Surface energy relative to the bulk and H2, electron affinity and band gap across films that contain germanium

Ran 11 films that contain germanium in VASP 6.6.1 with PBEsol. The table lists the resulting surface energy relative to the bulk and H2, electron affinity and band gap.

| crystal | crystal structure | film | surface energy against bulk and H2 (J/m²) | electron affinity (eV) | band gap (eV) |
|---|---|---|---|---|---|
| Ge3Sn(001) | C2/m | 7.2 Å, H-capped | 0.607 | 3.9 | 0.976 |
| GeSn(110) | zinc blende | 4.3 Å, H-capped | 0.398 | 3.4 | 1.480 |
| Ge5Sn(100) | I-4m2 | 4.1 Å, H-capped | 0.332 | 3.5 | 1.286 |
| SiGe4Sn(010) | Imm2 | 4.1 Å, H-capped | 0.302 | 3.4 | 1.333 |
| Si2Ge3Sn(100) | I-4m2 | 6.1 Å, H-capped | 0.270 | 3.5 | 0.991 |
| SiGe2(11-20) | P3m1 | 7.9 Å, H-capped | 0.264 | 3.4 | 1.150 |
| Si3GeSn2(11-20) | P3m1 | 4.1 Å, H-capped | 0.238 | 3.0 | 1.944 |
| SiGe(110) | zinc blende | 3.9 Å, H-capped | 0.228 | 2.9 | 2.091 |
| Si3Ge(010) | Pmc2_1 | 6.7 Å, H-capped | 0.227 | 3.6 | 0.971 |
| Si5Ge(100) | Imm2 | 7.8 Å, H-capped | 0.205 | 3.6 | 1.078 |
| Si4GeSn(010) | Imm2 | 18.0 Å, H-capped | 0.190 | 3.8 | 0.295 |

Ge3Sn(001) has the largest electron affinity in the table, 3.9 eV. SiGe(110) has the smallest, 2.9 eV. Electron affinity and band gap tend to move in opposite directions here. There are exceptions. Ge3Sn(001) and Si3Ge(010) go against this. Electron affinity: 3.9 eV for Ge3Sn(001), 3.6 eV for Si3Ge(010). Band gap: 0.976 eV for Ge3Sn(001), 0.971 eV for Si3Ge(010). So Ge3Sn(001) has the larger electron affinity but the larger band gap.